This table holds the band gap, effective electron mass and effective hole mass of 6 crystals of space group P3m1. The numbers come from r2SCAN calculations run in VASP. We did not relax the structures with the same method. The relaxation was done before, with PBEsol. Note the difference: the mean atomic mass is not computed. It is fixed by the formula.

| crystal | band gap (eV) | electron mass (mₑ) | mean atomic mass (u) | hole mass (mₑ) |
|---|---|---|---|---|
| MnCdTe2 | 0.993 | 1.0 | 106 | 0.271 |
| Pb2SeS | 1.442 | 0.3 | 131 | 0.260 |
| Al5InP6 | 1.681 | 0.4 | 36 | 0.413 |
| Zn3Cd3SeS5 | 1.774 | 0.2 | 64 | 0.423 |
| ZnBeTeSe | 1.912 | 0.2 | 70 | 0.358 |
| Mg4TeSe3 | 2.325 | 0.2 | 58 | 0.546 |

- MnCdTe2 has the smallest band gap of all entries. Mg4TeSe3 has the largest band gap.
- Crystals with a larger band gap tend to have a smaller effective electron mass.
- Compare Al5InP6 (band gap 1.681 eV, effective electron mass 0.4 mₑ) with Pb2SeS (band gap 1.442 eV, effective electron mass 0.3 mₑ). Al5InP6 has the larger band gap, yet the larger effective electron mass.